The table collects calculated Poisson's ratio, minimum optical phonon frequency and Debye temperature for 11 crystals of space group Pc. The method was PBEsol, and the program VASP 6.6.1.

```
crystal    Poisson's ratio  min. optical phonon at Γ (cm⁻¹)  elastic Debye temperature (K)
Ag4TeSe               0.40                            33.27                         161.53
HfSnS4                0.30                            67.91                         319.94
SnSiO4                0.11                            71.96                         256.59
Pt2GeCO2              0.31                            75.95                         290.97
LuTaO4                0.31                            94.44                         390.95
Ru2SnSeS2             0.26                           100.16                         420.42
ZrGeO4                0.32                           107.72                         578.90
HfWN2O2               0.29                           119.08                         495.35
ScTaO4                0.27                           130.82                         544.54
TaNbP2                0.26                           136.38                         490.77
Mg2SiGeN4             0.27                           168.58                         734.33
```

No crystal in the table exceeds Mg2SiGeN4 in minimum optical phonon frequency, which reaches 168.58 cm⁻¹ there, and none falls below Ag4TeSe, at 33.27 cm⁻¹. By and large, minimum optical phonon frequency and Debye temperature rise together in this table, with a higher minimum optical phonon frequency usually meaning a higher Debye temperature. An exception is TaNbP2: its minimum optical phonon frequency is higher than that of ZrGeO4 (136.38 cm⁻¹ against 107.72 cm⁻¹), yet its Debye temperature is lower (490.77 K against 578.90 K).